I ran PBE+D3(BJ) calculations in GPAW for 7 sheets that contain tellurium, and the table gives the resulting minimum direct gap, interlayer binding energy and mean nearest-neighbour distance.

| crystal | form | minimum direct gap (eV) | binding energy of the two layers (J/m²) | mean nearest-neighbour distance (Å) |
|---|---|---|---|---|
| Ga2TeSe | parallel, Se over Te | 0.915 | 0.192 | 2.52 |
| WTeS | turned 180°, S over a hollow | 0.553 | 0.532 | 2.52 |
| WTeSe | parallel, Te over W | 0.859 | 0.568 | 2.60 |
| InTe | turned 180°, Te over In | 1.149 | 0.297 | 2.82 |
| Bi2Te3 | parallel, Te over Te | 0.929 | 0.229 | 3.09 |
| MoTe2 | turned 180°, Te over Mo | 1.146 | 0.597 | 2.71 |
| BiSbTe2Se | turned 180°, Te over Sb | 0.549 | 0.416 | 3.01 |

There was no clear trend between the mean nearest-neighbour distance and the minimum direct gap in this set.